**Debye temperature and density of crystals of space group I-4m2 that contain phosphorus**

Listed are 16 crystals of space group I-4m2 that contain phosphorus with their Debye temperature and density, as calculated with PET-MAD-S 1.6 in UPET 0.3.1.

```
crystal     elastic Debye temperature (K)  density (g/cm³)
AlB2PN2                            1106.6             3.17
Al3AsP2                             475.5             2.83
AlGa2P3                             448.2             3.53
Al5As4P                             405.5             3.45
Ga2InP3                             369.5             4.38
Ga2CuPS2                            368.2             4.29
Al8Sb4AsP3                          351.1             3.60
AlIn2P3                             342.3             4.05
Ga5As4P                             337.8             5.06
Al8Sb4As3P                          330.6             3.86
AlIn2As2P                           288.9             4.73
In2CuPS2                            280.9             4.75
Ga2InSb2P                           252.7             5.29
AlIn2Sb2P                           238.1             4.92
In5SbAs2P2                          237.4             5.29
In3Sb2P                             218.7             5.42
```

In most cases the density is lower where the Debye temperature is higher. Although the Debye temperature of Ga2InP3 is higher than that of Al8Sb4As3P (369.5 K against 330.6 K), its density is higher (4.38 g/cm³ against 3.86 g/cm³).